Values of defect formation energy and outward shift of the neighbours for 13 point defects in crystals that contain zinc. They were calculated in MACE 0.3.16 with MACE-MPA-0.

```json
[
  {"crystal": "ZnHgO2", "crystal structure": "P3m1", "defect": "O vacancy (1-fold site), cell of 35 atoms", "defect formation energy (eV)": 0.53, "mean outward shift of neighbours (Å)": 0.36},
  {"crystal": "ZnCu2GeS4", "crystal structure": "I-42m", "defect": "Cu vacancy, cell of 31 atoms", "defect formation energy (eV)": 0.56, "mean outward shift of neighbours (Å)": -0.06},
  {"crystal": "MgZn4CdO6", "crystal structure": "Cm", "defect": "Cd-on-Zn antisite (site 2 of 4), cell of 36 atoms", "defect formation energy (eV)": 0.95, "mean outward shift of neighbours (Å)": 0.18},
  {"crystal": "Mg2Zn3S5", "crystal structure": "R3m", "defect": "Zn-on-Mg antisite (site 1 of 2), cell of 30 atoms", "defect formation energy (eV)": 1.17, "mean outward shift of neighbours (Å)": -0.07},
  {"crystal": "Mg5Zn2O7", "crystal structure": "C2/m", "defect": "Zn-on-Mg antisite (site 3 of 3), cell of 28 atoms", "defect formation energy (eV)": 2.79, "mean outward shift of neighbours (Å)": 0.03},
  {"crystal": "MgZn3Cd2O6", "crystal structure": "Cm", "defect": "O vacancy (site 1 of 6), cell of 35 atoms", "defect formation energy (eV)": 2.85, "mean outward shift of neighbours (Å)": -0.09},
  {"crystal": "Zn2SeS", "crystal structure": "R3m", "defect": "Zn vacancy (next to 3 S and 1 Se), cell of 27 atoms", "defect formation energy (eV)": 2.90, "mean outward shift of neighbours (Å)": -0.02},
  {"crystal": "Zn2CdHgS4", "crystal structure": "P3m1", "defect": "Zn vacancy (site 1 of 2), +2.4% biaxial strain in the (0001) plane, cell of 31 atoms", "defect formation energy (eV)": 3.04, "mean outward shift of neighbours (Å)": -0.02},
  {"crystal": "Zn3BeSeS3", "crystal structure": "P3m1", "defect": "Zn vacancy (site 2 of 3), cell of 31 atoms", "defect formation energy (eV)": 3.21, "mean outward shift of neighbours (Å)": -0.07},
  {"crystal": "Mg3Zn2CdO6", "crystal structure": "Cm", "defect": "O vacancy (site 6 of 6), cell of 23 atoms", "defect formation energy (eV)": 3.99, "mean outward shift of neighbours (Å)": -0.07},
  {"crystal": "MgZn4O5", "crystal structure": "R3m", "defect": "O vacancy (site 3 of 5), cell of 29 atoms", "defect formation energy (eV)": 4.29, "mean outward shift of neighbours (Å)": -0.22},
  {"crystal": "Li6ZnO4", "crystal structure": "P4_2/nmc", "defect": "O vacancy, cell of 43 atoms", "defect formation energy (eV)": 5.50, "mean outward shift of neighbours (Å)": 0.10},
  {"crystal": "MgZn3O4", "crystal structure": "P3m1", "defect": "Mg vacancy, cell of 31 atoms", "defect formation energy (eV)": 6.89, "mean outward shift of neighbours (Å)": 0.19}
]
```

There is no clear link between outward shift of the neighbours and defect formation energy here. The largest outward shift of the neighbours is that of the O vacancy in ZnHgO2, at 0.36 Å. The smallest outward shift of the neighbours is that of the O vacancy in MgZn4O5, at -0.22 Å.

Defect energies are for neutral defects, with atoms exchanged with the pure elements.